## Data for crystals with the rock-salt structure that contain hydrogen: density, lattice parameter a and band gap

The table lists the density, lattice parameter a and band gap of 7 crystals with the rock-salt structure that contain hydrogen, calculated with AM05 in SIESTA. The column of mean atomic mass is obtained directly from the composition.

| crystal | density (g/cm³) | a (Å) | band gap (eV) | mean atomic mass (u) |
|---|---|---|---|---|
| CuH | 7.71 | 3.8175 | 0.000 | 32 |
| NaH | 1.40 | 4.8452 | 3.628 | 12 |
| PtH | 18.36 | 4.1397 | 0.000 | 98 |
| VH | 5.79 | 3.9063 | 0.000 | 26 |
| NiH | 8.05 | 3.6658 | 0.000 | 30 |
| KH | 1.44 | 5.6968 | 3.330 | 20 |
| LiH | 0.81 | 4.0221 | 2.789 | 4 |

Crystals with a larger lattice parameter a tend to have a larger band gap. Counter to this, PtH combines a larger lattice parameter a than LiH (4.1397 Å against 4.0221 Å) with a smaller band gap (0.000 eV against 2.789 eV).

No crystal in the table exceeds KH in lattice parameter a (5.6968 Å), and none falls below NiH (3.6658 Å). The lattice parameter a increases steadily down the group: LiH 4.0221 Å, NaH 4.8452 Å, KH 5.6968 Å.